Calculated density of states near the Fermi level, maximum shift of a host atom and outward shift of the neighbours for point defects in crystals that contain magnesium

The table below lists the density of states near the Fermi level, maximum shift of a host atom and outward shift of the neighbours of 7 point defects in crystals that contain magnesium. All values were calculated with r2SCAN in VASP.

| crystal | crystal structure | defect | DOS within 0.4 eV of the Fermi level (states/eV per atom) | max. shift of a host atom (Å) | mean outward shift of neighbours (Å) |
|---|---|---|---|---|---|
| MgSi2B2 | Pnnm | Si-on-Mg antisite, cell of 30 atoms | 0.26 | 0.544 | -0.1 |
| MgPd | CsCl type | Mg-on-Pd antisite, cell of 32 atoms | 0.35 | 0.105 | 0.1 |
| Mg5Hg3 | P6_3/mcm | Hg-on-Mg antisite (8-fold site), cell of 32 atoms | 0.28 | 0.095 | 0.1 |
| MgCuSi | P-62m | Cu-on-Si antisite (next to 6 Cu and 3 Mg), cell of 27 atoms | 0.34 | 0.090 | 0.0 |
| YMg | P-6m2 | Mg-on-Y antisite (next to 12 Y), cell of 24 atoms | 1.05 | 0.081 | 0.0 |
| Mg2Pb | CdI2 type | Mg-on-Pb antisite, cell of 27 atoms | 0.39 | 0.079 | 0.0 |
| Mg3CuO4 | Pm-3m | O vacancy (next to 6 Mg), cell of 31 atoms | 0.26 | 0.065 | 0.1 |

The maximum shift of a host atom spans a range from 0.065 Å for the O vacancy in Mg3CuO4 up to 0.544 Å for the Si-on-Mg antisite in MgSi2B2. These are the smallest and largest values in the table. It is natural to ask whether the outward shift of the neighbours and the maximum shift of a host atom are linked. For the crystals in this table, there is no clear sign that they are.